# Computed density of states near the Fermi level, degree of spin polarisation near the Fermi level and net spin moment per atom for a set of crystals of space group P4mm

Listed below are 7 crystals of space group P4mm and their density of states near the Fermi level, degree of spin polarisation near the Fermi level and net spin moment per atom, each computed in GPAW 26.7.0 with PBEsol. These calculations start from structures relaxed with a different method, PBE.

| crystal | DOS within 0.2 eV of the Fermi level (states/eV per atom) | degree of spin polarisation (%) | net moment per atom (μB) |
|---|---|---|---|
| FeCo2Ni4Pt | 0.995 | 61 | 1.1 |
| FeNi | 0.766 | 43 | 1.6 |
| CoRuSiGe | 0.545 | 19 | 0.2 |
| MnCo2Pd | 1.266 | 27 | 1.7 |
| MnPdPt2 | 1.173 | 9 | 1.0 |
| Fe2Cu2SbAs | 0.484 | 1 | 0.8 |
| Li3Mn2Zn3 | 0.655 | 44 | 0.9 |

The smallest net spin moment per atom was calculated for CoRuSiGe, 0.2 μB, whereas MnCo2Pd reaches the largest net spin moment per atom in the set, 1.7 μB. In general, the density of states near the Fermi level is higher where the net spin moment per atom is larger. A counterexample is FeNi, whose net spin moment per atom (1.6 μB) is larger than that of MnPdPt2 (1.0 μB) but whose density of states near the Fermi level (0.766 states/eV per atom) is lower than the value for MnPdPt2 (1.173 states/eV per atom).